The substitution energy and density of states near the Fermi level of 15 point defects in crystals that contain barium are tabulated below. I obtained them from calculations with r2SCAN, carried out in VASP 6.6.1.

```
crystal     crystal structure                      defect  substitution energy (eV)  DOS within 0.4 eV of the Fermi level (states/eV per atom)
BaMg2Tl               Heusler  Sn-doped, cell of 32 atoms                    −0.264                                                      0.389
BaRuO3               P6_3/mmc  Se-doped, cell of 30 atoms                     4.289                                                      0.688
Ba2AlOsO6               Fm-3m  Sc-doped, cell of 30 atoms                     0.232                                                      0.159
BaZnPdSb2              P4/nmm  Bi-doped, cell of 30 atoms                     0.374                                                      0.278
Ba3LiN               P6_3/mmc  Al-doped, cell of 30 atoms                    −0.080                                                      0.722
Ba2Nb5O9               P4/mmm  Ta-doped, cell of 32 atoms                     0.084                                                      0.175
BaRh2As2               I4/mmm  Al-doped, cell of 25 atoms                     0.333                                                      0.602
BaPtSi3                  I4mm  Au-doped, cell of 25 atoms                     1.218                                                      0.307
BaIr2B2                I4/mmm   O-doped, cell of 25 atoms                    −3.297                                                      0.266
BaCu2As2               I4/mmm  Sn-doped, cell of 25 atoms                     0.709                                                      0.403
Ba5Si3                 P4/ncc  As-doped, cell of 32 atoms                    −1.615                                                      0.473
BaAl9Fe2               P6/mmm  Mn-doped, cell of 24 atoms                     0.208                                                      0.402
BaPtP                   P2_13  Rb-doped, cell of 24 atoms                     1.613                                                      0.366
BaIn9Ir2               P6/mmm  Sn-doped, cell of 24 atoms                     0.388                                                      0.258
Ba2NaTa3O9              P-3m1   N-doped, cell of 30 atoms                     2.421                                                      0.178
```

Comparing substitution energy with density of states near the Fermi level across these crystals gives no recognisable trend.

For the defects, which are neutral, the energies assume exchange of atoms with the pure elements.